Here 19 crystals that contain selenium are listed with band gaps. These values were calculated in VASP 6.6.1 with HSE06. Before these calculations, all structures were relaxed with r2SCAN. Mean atomic masses come from the chemical formula alone.

| crystal | structure | mean atomic mass (u) | band gap (eV) |
|---|---|---|---|
| In3CuSb2Se2 | P-4m2 | 101 | 0.188 |
| Zn3HgSe4 | Cm | 89 | 1.513 |
| Tl3AsSe3 | R3m | 132 | 1.303 |
| GeSn3Se4 | I4/mmm | 93 | 0.000 |
| WSeO6 | P4mm | 45 | 1.890 |
| Al2Ag2SeS3 | C2 | 56 | 2.937 |
| Pt4Se3S | Pm-3m | 131 | 0.000 |
| BaSe3 | Cmcm | 94 | 1.087 |
| Ag4TeSe5 | I4/m | 95 | 0.000 |
| Au4TeSe5 | I4/m | 131 | 0.000 |
| BaSe3 | P4/mbm | 94 | 1.643 |
| GaCuSiSe4 | Aem2 | 68 | 1.420 |
| MgSe | rock salt | 52 | 2.654 |
| WSe3 | P4/nmm | 105 | 0.000 |
| AlCdAsSe | R3m | 73 | 1.962 |
| Ag4TeSeS4 | Cm | 77 | 0.000 |
| MgZn5Se2S4 | P3m1 | 53 | 2.814 |
| SiSe2 | I-42d | 62 | 3.425 |
| Cd5TeSe4 | I-4m2 | 101 | 1.308 |

The band gap and the mean atomic mass tend to move in opposite directions in this table. The tendency fails for Cd5TeSe4 and Ag4TeSeS4. The band gap is 1.308 eV for Cd5TeSe4 and 0.000 eV for Ag4TeSeS4. The mean atomic mass is 101 u for Cd5TeSe4 and 77 u for Ag4TeSeS4, so that of Cd5TeSe4 is higher. The mean band gap is 0.327 eV for crystals that contain tellurium. There are 4 of them. The remaining crystals average 1.522 eV.

Some crystals in this set exist only on paper. Calculations of this kind cannot tell which ones can be made.